Crystals of space group P-6m2: Young's modulus, mean nearest-neighbour distance and elastic constant C13

Given below are Young's modulus, mean nearest-neighbour distance and elastic constant C13 of 14 crystals of space group P-6m2, as calculated with PET-MAD-S 1.6 using UPET 0.3.1.

```
crystal    Young's modulus (GPa)  mean nearest-neighbour distance (Å)  C13 (GPa)
Rb4PBr                     13.31                               3.3834          4
Rb4PCl                     11.82                               3.3569          4
K2Be2SbAs                  66.93                               2.7152          8
La2Se2S                    28.02                               2.9165         13
LiY6Sc                     39.65                               3.4649         17
MgHgSe2                    37.48                               2.6208         35
Zn2In3Ag3                  41.66                               2.8362         54
VRuGe                     129.43                               2.5310         54
Zr2HfNbN4                 420.24                               2.2501         94
Zr2TaNbN4                 429.82                               2.2296         96
Hf2WMoN4                  403.14                               2.1818        110
Ta2WN3                    435.76                               2.1928        130
HfMo5N6                   359.07                               2.1662        173
W4MoN5                    334.45                               2.1730        234
```

A tendency is seen: as the mean nearest-neighbour distance rises, the elastic constant C13 mostly falls. Against this trend, the elastic constant C13 of LiY6Sc (17 GPa) is higher than that of Rb4PCl (4 GPa), even though the mean nearest-neighbour distance of LiY6Sc (3.4649 Å) is larger than that of Rb4PCl (3.3569 Å).

The mean nearest-neighbour distance of Hf2WMoN4 (2.1818 Å) is close to that of W4MoN5 (2.1730 Å). Their elastic constant C13, however, is 110 GPa and 234 GPa respectively. Of all entries, LiY6Sc has the largest mean nearest-neighbour distance (3.4649 Å) and HfMo5N6 the smallest (2.1662 Å).